For 10 crystals of space group P-3m1, the minimum direct gaps were calculated with PBEsol in SIESTA and collected in the table below. The mean atomic mass came from the formula alone and needed no calculation.

```
crystal,minimum direct gap (eV),mean atomic mass (u)
Al2GaN3,3.9,27.6
InAlN2,1.7,42.5
SrMg2N2,1.7,32.8
HfAl2CdO6,1.7,44.1
Rb2CuSbCl6,1.6,56.9
SrAg2Te2,1.0,111.7
SrAg2S2,0.9,73.5
MgCd2O3,0.6,49.5
SrAg2Se2,0.6,92.3
BaCd2As2,0.3,102.4
```

A larger minimum direct gap mostly went together with a lower mean atomic mass. Compared with MgCd2O3, SrAg2Te2 had a larger minimum direct gap, 1.0 eV against 0.6 eV, but a higher mean atomic mass, 111.7 u against 49.5 u, contrary to the tendency. Divided into the 3 crystals that contain aluminium and the remaining ones, the table gave mean values of minimum direct gap of 2.4 eV and 1.0 eV.